Computed ionisation energy and band gap of films with (11-20) faces

We run PBEsol+D3 calculations in SIESTA on 12 films with (11-20) faces and collect their ionisation energy and band gap in the table below. We don't relax the structures in these runs. That step uses PBEsol, a different method, and happens first.

| crystal | crystal structure | film | ionisation energy (eV) | band gap (eV) |
|---|---|---|---|---|
| CsLuS2(11-20) | P6_3/mmc | 9.9 Å | 3.643 | 2.0 |
| GaSb(11-20) | wurtzite | 10.8 Å | 4.628 | 0.9 |
| GaBiO3(11-20) | R3c | 5.5 Å | 5.061 | 2.4 |
| AlGa2As2P(11-20) | P3m1 | 7.9 Å | 5.176 | 1.1 |
| MgZnTe2(11-20) | R3m | 6.6 Å | 5.396 | 2.1 |
| AlIn3P4(11-20) | P3m1 | 4.1 Å | 5.545 | 2.0 |
| Zn2CdSe2S(11-20) | P3m1 | 8.1 Å | 5.795 | 2.1 |
| GaAlN2(11-20) | P3m1 | 6.3 Å | 5.861 | 2.3 |
| LiAlS2(11-20) | P3m1 | 7.5 Å | 6.021 | 2.6 |
| LaGaO3(11-20) | R-3c | 11.1 Å | 6.233 | 2.7 |
| Mg3ZnS4(11-20) | R-3m | 3.6 Å | 6.239 | 3.4 |
| KBrO3(11-20) | – | 12 Å, O at the surface | 6.311 | 3.9 |

If we scan the band gap column, KBrO3(11-20) comes out on top and GaSb(11-20) ends up at the bottom. The table shows a clear tendency. Crystals whose band gap is larger mostly have an ionisation energy that is higher too. GaBiO3(11-20) breaks this: its band gap is 2.4 eV against 2.0 eV for AlIn3P4(11-20), so it has the larger band gap, yet its ionisation energy of 5.061 eV is lower than the 5.545 eV of AlIn3P4(11-20).